Calculations with the unnamed plane-wave code at the r2SCAN level furnish the maximum atomic spin moment, Poisson's ratio and mean nearest-neighbour distance of the 8 crystals that contain vanadium collected in the following table.

| crystal | structure | max. spin moment of an atom (μB) | Poisson's ratio | mean nearest-neighbour distance (Å) |
|---|---|---|---|---|
| NbVO4 | Pmn2_1 | 1.600 | 0.2716 | 1.90 |
| VCrB4 | Pmma | 2.100 | 0.1614 | 1.90 |
| HfVSn2O8 | Immm | 0.889 | 0.2979 | 1.99 |
| VO2 | fluorite | 0.987 | 0.3394 | 2.04 |
| V6AlSn | Pm-3 | 0.341 | 0.3562 | 2.38 |
| V2CrRh5 | Amm2 | 2.815 | 0.2979 | 2.63 |
| Ti2VPt | Heusler | 1.553 | 0.3088 | 2.70 |
| VAu3 | P4/mmm | 2.104 | 0.3748 | 2.81 |

The mean nearest-neighbour distance and the Poisson's ratio broadly rise together: where the one is larger, the other is usually higher as well. Compare V2CrRh5 with VO2. With 2.63 Å against 2.04 Å, V2CrRh5 has a larger mean nearest-neighbour distance, yet its Poisson's ratio of 0.2979 is lower than the 0.3394 of VO2.